**Lattice parameter b, minimum direct gap, formation energy and lattice parameter a for a set of crystals of space group Fddd that contain selenium**

We calculated the lattice parameter b, minimum direct gap, formation energy and lattice parameter a of 6 crystals of space group Fddd that contain selenium with PBEsol, using VASP 6.6.1. The results are given in the table.

| crystal | b (Å) | minimum direct gap (eV) | formation energy (eV/atom) | a (Å) |
|---|---|---|---|---|
| K2VAgSe4 | 13.183 | 1.06 | -0.822 | 5.876 |
| Ag2SeO4 | 11.289 | 0.53 | -0.462 | 5.733 |
| Cs2Pd3Se4 | 11.190 | 1.17 | -0.746 | 6.406 |
| Rb2Pd3Se4 | 11.078 | 0.96 | -0.709 | 6.346 |
| K2Pd3Se4 | 10.942 | 0.82 | -0.692 | 6.302 |
| Na2Pd3Se4 | 10.146 | 0.56 | -0.575 | 6.544 |

At 13.183 Å, the lattice parameter b of K2VAgSe4 is the largest in the set. The lattice parameter b of Na2Pd3Se4 is the smallest, at 10.146 Å. Crystals with a larger lattice parameter a mostly have a smaller lattice parameter b. An exception is Cs2Pd3Se4. Its lattice parameter a is larger than that of K2Pd3Se4 (6.406 Å against 6.302 Å), but its lattice parameter b is larger: 11.190 Å against 10.942 Å.